### Calculated density of states near the Fermi level and mean nearest-neighbour distance of films that contain iridium

Listed below are density of states near the Fermi level and mean nearest-neighbour distance of 14 films that contain iridium. Every value was calculated with PBE using CP2K.

| crystal | crystal structure | film | DOS within 0.2 eV of the Fermi level (states/eV per atom) | mean nearest-neighbour distance (Å) |
|---|---|---|---|---|
| Pd2Ir(010) | Cmmm | 5.8 Å | 1.87 | 2.72 |
| PdIr(110) | P4/mmm | 3.9 Å | 1.85 | 2.59 |
| PtIr3(010) | Pmmn | 7.7 Å | 1.42 | 2.68 |
| NiIrGe(001) | P4/nmm | 6.1 Å | 1.26 | 2.58 |
| Zr2Ir3Ru3(111) | – | 9 Å, Ru at the surface | 1.21 | 2.74 |
| IrO2(001) | rutile | 4.7 Å | 1.08 | 1.91 |
| CoIrMo2(101) | – | 8 Å, Ir at the surface | 1.06 | 2.58 |
| Ti2AlIr2Si3(010) | – | 9 Å, Al at the surface | 0.79 | 2.42 |
| TiIr2WO8(010) | Immm | 9.7 Å | 0.70 | 1.93 |
| Ti2Ir2Si3Ge(010) | – | 9 Å, Ge at the surface | 0.68 | 2.42 |
| TiIrSi2(100) | Pmn2_1 | 7.9 Å | 0.58 | 2.45 |
| Ni3Pd5Ir2Ge10(100) | – | 9 Å, Ir at the surface | 0.53 | 2.46 |
| CoNi2IrSi4(010) | – | 12 Å, Co at the surface | 0.48 | 2.30 |
| CoNi2IrSi2Ge2(001) | – | 9 Å, Ir at the surface | 0.34 | 2.35 |

With 2.74 Å, Zr2Ir3Ru3(111) has the largest mean nearest-neighbour distance in the table, while IrO2(001) has the smallest, 1.91 Å. A tendency is clear: where the density of states near the Fermi level is higher, the mean nearest-neighbour distance is mostly larger too.

Against the trend, the mean nearest-neighbour distance of IrO2(001) (1.91 Å) is smaller than that of Ni3Pd5Ir2Ge10(100) (2.46 Å), even though the density of states near the Fermi level of IrO2(001) is higher, 1.08 states/eV per atom against 0.53 states/eV per atom. A clear contrast appears between IrO2(001) and CoIrMo2(101): nearly equal in density of states near the Fermi level (1.08 states/eV per atom, 1.06 states/eV per atom), they differ in mean nearest-neighbour distance (1.91 Å, 2.58 Å).